Calculations with LDA in the unnamed plane-wave code have now been completed for 10 crystals that contain manganese, and the table presents the resulting magnetocrystalline anisotropy energy, net spin moment per atom, volume per atom and density. It is generally the case that LDA gives slightly smaller volumes than measured, and hence slightly high densities.

```
crystal   structure  magnetic anisotropy, positive for an easy axis (meV/atom)  net moment per atom (μB)  volume per atom (Å³)  density (g/cm³)
MnNi      CsCl type                                                     0.0000                      2.08                11.311             8.34
MnNiGe     P6_3/mmc                                                     0.0214                      0.79                11.504             8.96
MnGaNiRh       Pmmm                                                    -0.1128                      1.08                12.262             9.69
LaMnGe       P4/nmm                                                     0.1969                      0.51                19.700             7.49
MnB2         P6/mmm                                                    -0.0331                      0.00                 7.173             5.91
MnInNiRh       Pmmm                                                    -0.0777                      1.12                13.724            10.02
MnRuGe     P6_3/mmc                                                    -0.0138                      0.84                12.799             9.89
Mn4N          Pm-3m                                                     0.0000                      0.33                 9.656             8.04
MnN          I4/mmm                                                     0.0791                      0.00                 8.059             7.10
MnNiSi     P6_3/mmc                                                     0.0265                      0.63                10.658             7.36
```

Where the net spin moment per atom is larger, the density is usually higher too. The comparison of MnNi with MnRuGe runs against this tendency. Although the net spin moment per atom of MnNi is larger, at 2.08 μB compared with 0.84 μB, its density of 8.34 g/cm³ is lower than the 9.89 g/cm³ of MnRuGe. A similar departure is observed when MnNiSi is compared with Mn4N. The net spin moment per atom is larger for MnNiSi (0.63 μB) than for Mn4N (0.33 μB), whereas the density of MnNiSi (7.36 g/cm³) is lower than that of Mn4N (8.04 g/cm³). Taking separately the 5 crystals that contain nickel, one obtains a mean net spin moment per atom of 1.14 μB. The other crystals give a mean of 0.34 μB.